Computed density of states near the Fermi level and Fermi velocity for crystals that contain silicon

The table below lists the density of states near the Fermi level and Fermi velocity of 8 crystals that contain silicon, calculated with r2SCAN+rVV10 in VASP. The crystal structures used in these calculations had previously been relaxed with rev-vdW-DF2. The mean atomic mass listed in the table is not a result of the calculations but follows directly from the chemical formula.

| crystal | structure | DOS within 0.2 eV of the Fermi level (states/eV per atom) | mean atomic mass (u) | mean Fermi velocity (×10⁵ m/s) |
|---|---|---|---|---|
| SiPbN2 | P-6m2 | 0.559 | 65.82 | 4.51 |
| NbSiSnC | R3m | 0.538 | 62.93 | 4.75 |
| SrSiN2 | P-6m2 | 0.491 | 35.93 | 5.02 |
| SiSbI | P3m1 | 0.406 | 92.25 | 5.80 |
| SiGe2C | P3m1 | 0.374 | 46.34 | 6.85 |
| InNiSi | I4mm | 0.513 | 67.20 | 8.16 |
| SiSnPbC | Pmm2 | 0.248 | 91.50 | 9.47 |
| InAgSi | I4mm | 0.400 | 83.59 | 10.69 |

In most cases, a higher density of states near the Fermi level is accompanied by a lower Fermi velocity. The tendency does not hold for InNiSi and SiSbI. The density of states near the Fermi level is 0.513 states/eV per atom for InNiSi and 0.406 states/eV per atom for SiSbI, but the Fermi velocity of InNiSi, 8.16 ×10⁵ m/s, is higher than the 5.80 ×10⁵ m/s of SiSbI. Of the crystals in the table, SiPbN2 has the highest density of states near the Fermi level (0.559 states/eV per atom) and SiSnPbC the lowest (0.248 states/eV per atom).